Table contents: volume per atom and density of 14 crystals that contain copper, from PBE calculations performed with VASP. Mean atomic mass is determined by the formula and was not computed.

| crystal | volume per atom (Å³) | density (g/cm³) | mean atomic mass (u) |
|---|---|---|---|
| LaCuTe2 (R-3m) | 29.3 | 6.49 | 114 |
| Tl2Cu2GeTe (R-3m) | 24.0 | 8.48 | 123 |
| CuSb3 (Cu3Au type) | 24.2 | 7.36 | 107 |
| CuO (R-3m) | 9.6 | 6.91 | 40 |
| Al2Cu (P-62m) | 14.8 | 4.40 | 39 |
| Sc3Cu2 (P-3m1) | 20.0 | 4.35 | 52 |
| Ta2Cu (cubic Laves) | 18.4 | 12.79 | 142 |
| ZnCu (P4mm) | 13.1 | 8.17 | 64 |
| Sr3CuH2 (P-6m2) | 30.0 | 3.03 | 55 |
| NaCuH4 (P-1) | 13.8 | 1.82 | 15 |
| Ca2CuAs3 (Immm) | 24.9 | 4.09 | 61 |
| Cd2CuB2 (P6/mmm) | 18.0 | 5.71 | 62 |
| Cu4Mo (Im-3m) | 17.9 | 6.49 | 70 |
| AlCu5 (P-62m) | 12.4 | 7.72 | 57 |

- Ta2Cu has the highest density in the table (12.79 g/cm³), and NaCuH4 has the lowest density (1.82 g/cm³).
- A higher mean atomic mass is mostly accompanied by a higher density.
- For Ca2CuAs3 and CuO the trend does not hold: Ca2CuAs3 has the higher mean atomic mass (61 u, 40 u for CuO), and its density of 4.09 g/cm³ is lower than the 6.91 g/cm³ of CuO.
- Although its atoms are heavier, Ca2CuAs3 is less dense than CuO because each atom takes up more room (24.9 Å³ against 9.6 Å³). Density being the mean atomic mass over the volume per atom, the volume difference outweighs the mass difference.